**Point defects in crystals that contain silicon: gap between filled and empty levels and maximum atomic spin moment**

The table below lists the gap between filled and empty levels and maximum atomic spin moment of 7 point defects in crystals that contain silicon. All values were calculated with HSE06@PBE using GPAW. These calculations start from structures that had been relaxed with PBEsol, not with the method used for the values themselves.

| crystal | crystal structure | defect | gap between filled and empty levels (eV) | max. spin moment of an atom (μB) |
|---|---|---|---|---|
| Si7Ge5N16 | P1 | Sb-doped, cell of 28 atoms | 1.0 | 0.2 |
| In2Si2O7 | C2/m | 7.14% N | 2.3 | 0.3 |
| Si2GeN4 | Pm | S-doped, cell of 28 atoms | 1.4 | 0.1 |
| SiGeO4 | Pmn2_1 | 6.25% N | 2.7 | 0.3 |
| Si3GeO8 | P-4 | Ga-doped, cell of 24 atoms | 1.9 | 0.3 |
| SnSiO4 | C222_1 | P-doped, cell of 24 atoms | 2.5 | 0.3 |
| Si3N4 | P6_3/m | C-doped, cell of 42 atoms | 2.3 | 0.2 |

There is a tendency in the table for the maximum atomic spin moment to be larger where the gap between filled and empty levels is larger. We should not read too much into this tendency. For C-doped Si3N4 the gap between filled and empty levels is 2.3 eV and for Ga-doped Si3GeO8 it is 1.9 eV, so C-doped Si3N4 has the larger gap between filled and empty levels. Its maximum atomic spin moment, however, is smaller, at 0.2 μB against 0.3 μB. The mean gap between filled and empty levels is 2.4 eV for the 4 crystals that contain oxygen, and 1.6 eV for those that do not.